We calculate the density, elastic constant C13 and elastic constant C44 of 9 crystals of space group P-3m1 that contain germanium with SevenNet-l3i5, using SevenNet 0.13.0, and collect the results in the table below.

| crystal | density (g/cm³) | C13 (GPa) | C44 (GPa) |
|---|---|---|---|
| Al2Ni9Ge | 8.029 | 124.8 | 66 |
| Al2Pt9Ge | 17.079 | 165.8 | 54 |
| Al2Co9Ge | 7.969 | 78.6 | 47 |
| Ge2SnTeSe2 | 5.858 | 38.6 | 46 |
| GePb2S3 | 6.518 | 45.6 | 45 |
| Ge2SnS3 | 4.571 | 46.9 | 44 |
| CdGe2Te3 | 6.416 | 34.0 | 16 |
| CuAu2Ge3 | 9.992 | 72.2 | 12 |
| Ni2Ge3 | 7.590 | 101.6 | 8 |

Al2Pt9Ge has the highest density in the table (17.079 g/cm³), and Ge2SnS3 has the lowest density (4.571 g/cm³). The elastic constant C13 and the density tend to move together: where the elastic constant C13 is higher, the density is usually higher too. A case that does not fit is the comparison of Ge2SnS3 (elastic constant C13 46.9 GPa, density 4.571 g/cm³) with CdGe2Te3 (elastic constant C13 34.0 GPa, density 6.416 g/cm³), where the higher elastic constant C13 is accompanied by a lower density. A further exception appears for Ni2Ge3 and CuAu2Ge3. Although Ni2Ge3 has the higher elastic constant C13, with 101.6 GPa against 72.2 GPa for CuAu2Ge3, the calculation gives Ni2Ge3 a density of 7.590 g/cm³, which is lower than the 9.992 g/cm³ of CuAu2Ge3.